Below are 8 crystals that contain aluminium. For each one the table gives the longitudinal speed of sound, volume per atom and Debye temperature, as calculated with r2SCAN+rVV10 in the unnamed code.

| crystal | structure | longitudinal speed of sound (km/s) | volume per atom (Å³) | elastic Debye temperature (K) |
|---|---|---|---|---|
| AlInBiP | R3m | 4.071 | 28.41 | 241 |
| GaAlN2 | P-4m2 | 8.771 | 10.84 | 752 |
| Mg3Al | Cu3Au type | 6.512 | 20.59 | 448 |
| TaAlFe2 | Heusler | 6.617 | 12.52 | 560 |
| AlRh | CsCl type | 6.657 | 13.11 | 512 |
| CrAl3Cd2S8 | R-3m | 6.071 | 19.29 | 384 |
| MgHfAl2O6 | P4/mmm | 8.029 | 9.39 | 724 |
| Al2CdS4 | spinel | 6.200 | 19.33 | 392 |

The largest volume per atom in the table belongs to AlInBiP (28.41 Å³). The smallest volume per atom belongs to MgHfAl2O6 (9.39 Å³). There is a general tendency for the volume per atom to be smaller in crystals whose Debye temperature is higher. Counterexample: Mg3Al, Debye temperature 448 K, volume per atom 20.59 Å³, against CrAl3Cd2S8, Debye temperature 384 K, volume per atom 19.29 Å³. The Debye temperature is higher for Mg3Al, the volume per atom larger.